## Calculated band gap, mean nearest-neighbour distance and effective hole mass for crystals that contain oxygen

This table covers 6 crystals that contain oxygen. The columns give band gap, mean nearest-neighbour distance and effective hole mass, calculated with PBE using GPAW.

| crystal | structure | band gap (eV) | mean nearest-neighbour distance (Å) | hole mass (mₑ) |
|---|---|---|---|---|
| MgZnSiO4 | Imma | 2.99 | 1.81 | 1.16 |
| KScTi2O6 | P4/mmm | 1.40 | 2.07 | 1.17 |
| Sr2HfPbO6 | Fm-3m | 2.42 | 2.26 | 1.29 |
| CO2 | P4_12_12 | 6.61 | 1.38 | 1.47 |
| Sr2ZrO4 | I4/mmm | 3.23 | 2.18 | 1.53 |
| YScB2O6 | R-3 | 4.50 | 1.55 | 1.66 |

On the whole, the band gap drops as the mean nearest-neighbour distance rises. Sr2HfPbO6 and KScTi2O6 go against the tendency. The mean nearest-neighbour distance is larger for Sr2HfPbO6, at 2.26 Å against 2.07 Å. Its band gap is still larger, at 2.42 eV against 1.40 eV. CO2 has the largest band gap in the table, at 6.61 eV. KScTi2O6 has the smallest, at 1.40 eV.